**Crystals of space group P4/mmm compared by elastic constant C44, Young's modulus and elastic constant C13**

Each row of the table is one of 12 crystals of space group P4/mmm, and the columns give the elastic constant C44, Young's modulus and elastic constant C13. These values were obtained by calculation with PET-OMat-S in UPET 0.3.1.

<table>
<tr><th>crystal</th><th>C44 (GPa)</th><th>Young's modulus (GPa)</th><th>C13 (GPa)</th></tr>
<tr><td>La2AlBO6</td><td>158.6</td><td>309</td><td>144</td></tr>
<tr><td>Mn6GaGe</td><td>121.3</td><td>159</td><td>127</td></tr>
<tr><td>Fe6Ni5Pt</td><td>120.6</td><td>207</td><td>66</td></tr>
<tr><td>Fe4Ni2PdPt</td><td>112.3</td><td>219</td><td>125</td></tr>
<tr><td>K2NbBiO6</td><td>65.7</td><td>204</td><td>23</td></tr>
<tr><td>HfZn2Ga</td><td>65.4</td><td>141</td><td>69</td></tr>
<tr><td>TaNbNi6</td><td>62.2</td><td>149</td><td>180</td></tr>
<tr><td>MgHf2IN3</td><td>30.9</td><td>152</td><td>42</td></tr>
<tr><td>AgAu2Sn</td><td>21.4</td><td>46</td><td>81</td></tr>
<tr><td>Al7Cd</td><td>16.9</td><td>51</td><td>54</td></tr>
<tr><td>CdPbSe2</td><td>16.9</td><td>64</td><td>18</td></tr>
<tr><td>SrHfBi6</td><td>12.5</td><td>18</td><td>45</td></tr>
</table>

Sort the rows by Young's modulus and the elastic constant C44 mostly climbs along with it, so a higher Young's modulus usually means a higher elastic constant C44. Not every pair follows this rule. Fe4Ni2PdPt has a higher Young's modulus than Mn6GaGe (219 GPa against 159 GPa), yet its elastic constant C44 is lower: 112.3 GPa against 121.3 GPa. Scanning the Young's modulus column, you will find the largest value for La2AlBO6, at 309 GPa, and the smallest for SrHfBi6, at 18 GPa.